## Table of electron affinity and band gap for films with (001) faces

This table covers 8 films with (001) faces. Their electron affinity and band gap were calculated with PBE using VASP.

```json
[
  {"crystal": "Zr3VO8(001)", "crystal structure": "Immm", "film": "6.8 Å", "electron affinity (eV)": 4.295, "band gap (eV)": 0.37},
  {"crystal": "MnMoO4(001)", "crystal structure": "P2/c", "film": "7.5 Å", "electron affinity (eV)": 5.036, "band gap (eV)": 0.46},
  {"crystal": "Si2Ge3O10(001)", "crystal structure": "–", "film": "7 Å, Si at the surface", "electron affinity (eV)": 6.991, "band gap (eV)": 0.57},
  {"crystal": "SiO2(001)", "crystal structure": "rutile", "film": "12.1 Å", "electron affinity (eV)": 4.293, "band gap (eV)": 2.42},
  {"crystal": "ZrHfO4(001)", "crystal structure": "P2_1", "film": "5.3 Å", "electron affinity (eV)": 1.724, "band gap (eV)": 2.93},
  {"crystal": "HfGeO4(001)", "crystal structure": "I4_1/a", "film": "8.0 Å", "electron affinity (eV)": 4.042, "band gap (eV)": 3.45},
  {"crystal": "SrMoO4(001)", "crystal structure": "I4_1/a", "film": "9.1 Å", "electron affinity (eV)": 3.535, "band gap (eV)": 3.66},
  {"crystal": "RbBH4(001)", "crystal structure": "–", "film": "10 Å, H at the surface", "electron affinity (eV)": 0.946, "band gap (eV)": 5.60}
]
```

In most cases, a crystal whose band gap is larger has a smaller electron affinity. Against the trend, Si2Ge3O10(001) combines a larger band gap than Zr3VO8(001) (0.57 eV versus 0.37 eV) with a larger electron affinity (6.991 eV versus 4.295 eV). The band gap ranges from 0.37 eV for Zr3VO8(001) to 5.60 eV for RbBH4(001).